Calculated mean nearest-neighbour distances of crystals of space group P-6m2

For 11 crystals of space group P-6m2 we calculated the mean nearest-neighbour distances with optB86b-vdW in VASP. The values are set out in the following table. Unlike the other columns, the mean atomic mass is fixed by the formula and not calculated.

| crystal | mean atomic mass (u) | mean nearest-neighbour distance (Å) |
|---|---|---|
| MnFeNi2Ge2 | 62.2 | 2.4103 |
| InSe | 96.9 | 2.6696 |
| VMoN2 | 43.7 | 2.0973 |
| Y2Te2Se | 102.4 | 2.9286 |
| V2W3C5 | 71.3 | 2.1566 |
| NbWSe4 | 98.8 | 2.5778 |
| Nb5C2N3 | 53.1 | 2.2433 |
| WMoSe2S2 | 83.6 | 2.4776 |
| In2Ni3Pd | 85.4 | 2.5527 |
| ZnGeN2 | 41.5 | 1.8923 |
| TiWPC | 68.7 | 2.2428 |

The largest mean nearest-neighbour distance belongs to Y2Te2Se (2.9286 Å) and the smallest to ZnGeN2 (1.8923 Å). A larger mean nearest-neighbour distance tends to go with a higher mean atomic mass, although not in every case. Compare MnFeNi2Ge2 with V2W3C5: mean nearest-neighbour distance 2.4103 Å against 2.1566 Å, mean atomic mass 62.2 u against 71.3 u. Here the larger mean nearest-neighbour distance comes with a lower mean atomic mass, contrary to the tendency.